For 6 crystals of three elements, the mean nearest-neighbour distance, density and formation energy given below were calculated with r2SCAN, using the unnamed plane-wave code.

| crystal | mean nearest-neighbour distance (Å) | density (g/cm³) | formation energy (eV/atom) |
|---|---|---|---|
| SrCd2O3 (Immm) | 2.29 | 6.68 | −1.756 |
| Li5In3O4 (P2) | 1.88 | 3.93 | −1.409 |
| ZnCdO2 (P3m1) | 2.02 | 6.26 | −1.352 |
| ThGeTe (I4/mmm) | 3.10 | 8.72 | −1.139 |
| Ca3LaSn2 (P-3m1) | 3.28 | 4.44 | −0.710 |
| Cd6As3P (R-3m) | 2.70 | 6.09 | 0.006 |

- Where the mean nearest-neighbour distance is larger, the formation energy is mostly higher too.
- SrCd2O3 and Li5In3O4 are one exception. SrCd2O3 has the larger mean nearest-neighbour distance of the two, 2.29 Å compared with 1.88 Å, while its formation energy, −1.756 eV/atom, is lower than that of Li5In3O4, −1.409 eV/atom.
- Ca3LaSn2 has the largest mean nearest-neighbour distance in the table, 3.28 Å. The smallest value, 1.88 Å, belongs to Li5In3O4.